## Results for point defects in crystals that contain aluminium: change in volume per atom and distance to the site's neighbours

Here we collect change in volume per atom and distance to the site's neighbours of 7 point defects in crystals that contain aluminium, each value calculated with PBEsol using GPAW.

\begin{tabular}{lrrrr}
\hline
crystal & crystal structure & defect & change in volume (\%) & mean distance to neighbours (Å) \\
\hline
AlTlF4 & I4/mcm & O-doped, cell of 24 atoms & 0.30 & 1.86 \\
AlGa3In2As6 & P3m1 & 11.1\% Si & 0.06 & 2.42 \\
Al5GaAs6 & P3m1 & 4.17\% Si & -0.05 & 2.43 \\
Ga3AlAs4 & Cm & 25\% Se & 2.56 & 2.54 \\
Al2Se3 & Cc & 16.7\% Sb & 1.90 & 2.58 \\
AlGa2InAs4 & P3m1 & 12.5\% Sn & 1.87 & 2.65 \\
Al2PN & P3m1 & 25\% Sn, −2\% biaxial strain in the (0001) plane & 6.33 & 2.69 \\
\hline
\end{tabular}

The distance to the site's neighbours is largest for Al2PN with 25% Sn (2.69 Å) and smallest for O-doped AlTlF4 (1.86 Å). The distance to the site's neighbours and the change in volume per atom tend to rise together here: a larger distance to the site's neighbours usually comes with a larger change in volume per atom. Not every pair follows the pattern. For Al5GaAs6 with 4.17% Si and O-doped AlTlF4, the distances to the site's neighbours are 2.43 Å and 1.86 Å, so Al5GaAs6 with 4.17% Si has the larger distance to the site's neighbours, yet the changes in volume per atom are −0.05 % and 0.30 %, and the change in volume per atom of Al5GaAs6 with 4.17% Si is the smaller one.